Distance to the site's neighbours and change in volume per atom of germanium-doped crystals that contain oxygen

This table shows the distance to the site's neighbours and change in volume per atom of 19 germanium-doped crystals that contain oxygen. None of the values is measured: all were calculated in MACE 0.3.16 with MACE-MPA-0+D3(BJ).

```
crystal    crystal structure                                                                defect  mean distance to neighbours (Å)  change in volume (%)
NaMgBO3                 C2/c                                            Ge-doped, cell of 36 atoms                            1.779                   5.2
BiPO5                     Cc                                            Ge-doped, cell of 42 atoms                            2.352                  -0.6
Sr2SnO4                 Cmce                                            Ge-doped, cell of 28 atoms                            1.938                  -3.2
Al2SiO5                  P-1                                            Ge-doped, cell of 32 atoms                            1.943                   0.8
Zn2GaNO2              Cmc2_1                                            Ge-doped, cell of 36 atoms                            1.853                   0.4
Al2GaInO6                 R3                                            Ge-doped, cell of 40 atoms                            1.949                   0.1
AlInO3                   R32                                            Ge-doped, cell of 40 atoms                            1.977                  -1.7
Na3InP2O8               C2/m                                            Ge-doped, cell of 56 atoms                            1.759                   1.1
AlGa3O6                   R3                                            Ge-doped, cell of 40 atoms                            1.928                   0.8
In2O3                   R-3c                                            Ge-doped, cell of 30 atoms                            1.988                  -2.2
Al3InO6                   R3                                            Ge-doped, cell of 40 atoms                            1.933                   0.9
AlInCdO4                 R3m                                            Ge-doped, cell of 28 atoms                            1.895                   0.9
KBe2BO3F2                R32                                            Ge-doped, cell of 36 atoms                            1.809                   4.3
AlGaO3                    R3                                            Ge-doped, cell of 40 atoms                            1.948                  -0.1
AlGaIn2O6              P-6m2                                            Ge-doped, cell of 40 atoms                            1.872                   0.0
AlCuO2                  R-3m  Ge-doped, +0.8% biaxial strain in the (0001) plane, cell of 28 atoms                            1.927                   1.0
PbTiO3                  P4mm                                            Ge-doped, cell of 40 atoms                            2.598                   0.8
GaIn3O6                   R3                                            Ge-doped, cell of 40 atoms                            1.961                  -0.1
MgZnAl4O8              F-43m                                            Ge-doped, cell of 28 atoms                            1.948                   0.8
```

There is a tendency in the table for the change in volume per atom to be smaller where the distance to the site's neighbours is larger. We should not read too much into this tendency. For Ge-doped PbTiO3 the distance to the site's neighbours is 2.598 Å and for Ge-doped Sr2SnO4 it is 1.938 Å, so Ge-doped PbTiO3 has the larger distance to the site's neighbours. Its change in volume per atom, however, is larger, at 0.8 % against -3.2 %.

The tendency does not hold for Ge-doped Al3InO6 and Ge-doped Zn2GaNO2 either. Of the two, Ge-doped Al3InO6 has the larger distance to the site's neighbours, 1.933 Å against 1.853 Å for Ge-doped Zn2GaNO2, while its change in volume per atom, 0.9 %, is larger than the 0.4 % found for Ge-doped Zn2GaNO2. The distance to the site's neighbours is almost the same for Ge-doped Sr2SnO4 and Ge-doped Al3InO6, at 1.938 Å and 1.933 Å. Their changes in volume per atom, -3.2 % and 0.9 %, differ clearly.